# Formation energy and density of states near the Fermi level computed for a set of crystals that contain vanadium

For 21 crystals that contain vanadium, the formation energy and density of states near the Fermi level were calculated with PBEsol using the unnamed plane-wave code, and the results are given below.

| crystal | structure | formation energy (eV/atom) | DOS within 0.2 eV of the Fermi level (states/eV per atom) |
|---|---|---|---|
| Ti2V | Cmcm | 0.112 | 1.356 |
| V6SnSb | Pm-3 | -0.195 | 1.135 |
| V8Au | I4/mmm | -0.063 | 0.988 |
| VFeRu2 | Heusler | -0.064 | 0.940 |
| V3Ni2 | I4/mmm | -0.174 | 0.913 |
| V3Fe3Co2 | P-4m2 | -0.096 | 0.837 |
| VCd3 | I4/mmm | 0.301 | 0.797 |
| VCo2Si2 | I4/mmm | -0.399 | 0.705 |
| Ti2VMoSi4 | Pmm2 | -0.465 | 0.564 |
| Zr2VMo2N5 | R3m | -1.073 | 0.540 |
| V6CN2 | P-31m | -0.940 | 0.530 |
| VWPC | R3m | -0.388 | 0.507 |
| VCoB2 | I-4m2 | -0.662 | 0.496 |
| V2CrWN2 | P4mm | -0.805 | 0.482 |
| ScVN2 | R-3m | -1.639 | 0.450 |
| TiVGe4 | F222 | -0.381 | 0.444 |
| HfTaVN3 | P-6 | -1.267 | 0.345 |
| Ti3VC4 | I4/mmm | -0.829 | 0.315 |
| VWSi4 | P4/mmm | -0.499 | 0.311 |
| Ba2VMnO6 | P4/mmm | -2.559 | 0.207 |
| VAl3 | I4/mmm | -0.285 | 0.206 |

Of all entries, the density of states near the Fermi level of Ti2V was highest (1.356 states/eV per atom), and that of VAl3 was lowest (0.206 states/eV per atom). A higher density of states near the Fermi level generally went together with a higher formation energy.

Zr2VMo2N5 was an exception when compared with VAl3. Its density of states near the Fermi level was higher, 0.540 states/eV per atom against 0.206 states/eV per atom, and yet its formation energy was lower, -1.073 eV/atom against -0.285 eV/atom. The density of states near the Fermi level of Ba2VMnO6 (0.207 states/eV per atom) was close to that of VAl3 (0.206 states/eV per atom). Their formation energy, however, was clearly different, at -2.559 eV/atom and -0.285 eV/atom.